For 16 crystals that contain carbon, we worked out the minimum direct gaps. The method was HSE06@PBE, and the program was GPAW. The table shows the values. The relaxation of the structures was done beforehand, with PBE. The column with the mean atomic mass needs no calculation. The formula is enough to find it.

```
crystal	structure	mean atomic mass (u)	minimum direct gap (eV)
CaCO3	Ama2	20.02	7.07
NaLiC2	C2/c	13.49	4.78
NaLiC2	Imm2	13.49	4.76
NaC	I4_1/acd	17.50	4.73
SiC7	P-43m	14.02	4.00
CaBe2CS	P3m1	20.43	3.17
SiGeC14	Imm2	16.80	2.53
GeSiC2	I-42d	31.18	2.39
Si2SnCO8	Pmmm	26.24	2.18
MgZrSeC	P3m1	51.63	1.96
HfSnC2	P3m1	80.31	1.95
Ca4CSI2	C2/m	57.27	1.79
Si5PbC6	P3m1	34.97	1.74
NbInC2	P6_3mc	57.94	1.68
ZrSi5C6	P3m1	25.31	1.47
Lu3C2I	P-3m1	112.64	1.22
```

There is a trend in the table. Crystals with a higher mean atomic mass tend to have a smaller minimum direct gap. MgZrSeC does not fit the trend when compared with ZrSi5C6. It has the higher mean atomic mass of the two (51.63 u and 25.31 u). However, its minimum direct gap is larger (1.96 eV and 1.47 eV).